Each row of the table is one of 8 point defects in crystals that contain aluminium. The columns give the maximum atomic spin moment and gap between filled and empty levels from PBE+D4 calculations. CP2K 2026.2 was used for all of them. Before these calculations, all structures had been relaxed with PBEsol.

| crystal | crystal structure | defect | max. spin moment of an atom (μB) | gap between filled and empty levels (eV) |
|---|---|---|---|---|
| AlSb | zinc blende | Al-on-Sb antisite, cell of 32 atoms | 0.000 | 0.000 |
| Al2PN | P3m1 | P vacancy, cell of 35 atoms | 0.542 | 0.000 |
| AlGaIn2O6 | R3 | In vacancy (site 1 of 2), cell of 39 atoms | 0.540 | 0.000 |
| Al3InO6 | R3 | In vacancy, cell of 39 atoms | 0.561 | 0.017 |
| AlN | wurtzite | C-doped, +0.75% biaxial strain in the (0001) plane, cell of 36 atoms | 0.577 | 0.341 |
| GaAlN2 | P3m1 | Ga-on-N antisite (next to 3 Al and 1 Ga), cell of 36 atoms | 1.446 | 0.363 |
| Al2O3 | C2/m | 16.7% N | 0.877 | 0.945 |
| LiAlO2 | R-3m | H interstitial, cell of 29 atoms | 0.850 | 1.725 |

The range of the maximum atomic spin moment runs from 0.000 μB for the Al-on-Sb antisite in AlSb to 1.446 μB for the Ga-on-N antisite in GaAlN2. Crystals with a larger maximum atomic spin moment mostly have a larger gap between filled and empty levels as well. This is a tendency, not a strict rule. An exception appears with the Ga-on-N antisite in GaAlN2 and the H interstitial in LiAlO2. Of the two, the Ga-on-N antisite in GaAlN2 has the larger maximum atomic spin moment: 1.446 μB versus 0.850 μB. Its gap between filled and empty levels, however, is smaller: 0.363 eV versus 1.725 eV.